## Calculated maximum atomic spin moment and gap between filled and empty levels for point defects in crystals that contain phosphorus

The table lists 16 point defects in crystals that contain phosphorus with their maximum atomic spin moment and gap between filled and empty levels. I calculated all values with r2SCAN in VASP. The geometries come from an earlier relaxation with PBEsol.

| crystal | crystal structure | defect | max. spin moment of an atom (μB) | gap between filled and empty levels (eV) |
|---|---|---|---|---|
| AlGaInP3 | Cm | In-on-P antisite (next to 2 Al, 1 Ga and 1 In), +1.6% biaxial strain in the (100) plane, cell of 36 atoms | 0.335 | 0.00 |
| Fe3PO7 | R3m | Cl-doped, cell of 33 atoms | 4.127 | 0.00 |
| AlP | I-4m2 | Pb-doped, −2% biaxial strain in the (001) plane, cell of 32 atoms | 0.073 | 0.00 |
| Mg2PCl | P-6m2 | S-doped, cell of 32 atoms | 0.064 | 0.00 |
| Li5PS4Cl2 | Amm2 | 25% Bi | 0.524 | 0.00 |
| K3Li3AsP | R3m | Sn-doped, cell of 32 atoms | 0.385 | 0.00 |
| Al6AsP5 | P3m1 | P vacancy (site 2 of 5), cell of 35 atoms | 0.073 | 0.00 |
| MgSiP2 | I-42d | P vacancy, cell of 31 atoms | 0.116 | 0.12 |
| AlInAsP | Pmm2 | As vacancy, cell of 31 atoms | 0.061 | 0.23 |
| Al2PN | P3m1 | P vacancy, −2% biaxial strain in the (0001) plane, cell of 35 atoms | 0.131 | 0.30 |
| Li3PO4 | P-43n | Hg-doped, cell of 32 atoms | 0.421 | 0.34 |
| Al3Ga2InP6 | Cm | Ga vacancy (site 1 of 2), cell of 23 atoms | 0.240 | 0.42 |
| Cs4CdAsP | R3m | Bi-doped, cell of 28 atoms | 0.239 | 0.60 |
| Al2AsPO8 | I-4 | Hg-doped, cell of 24 atoms | 0.211 | 0.65 |
| BPO4 | I-4 | P vacancy, cell of 29 atoms | 0.171 | 1.07 |
| NiP2O6 | P-31m | O vacancy, cell of 26 atoms | 1.729 | 1.22 |

I find no clear link between the gap between filled and empty levels and the maximum atomic spin moment for these crystals. Mean maximum atomic spin moment: 1.332 μB for the 5 crystals that contain oxygen, 0.204 μB for all others.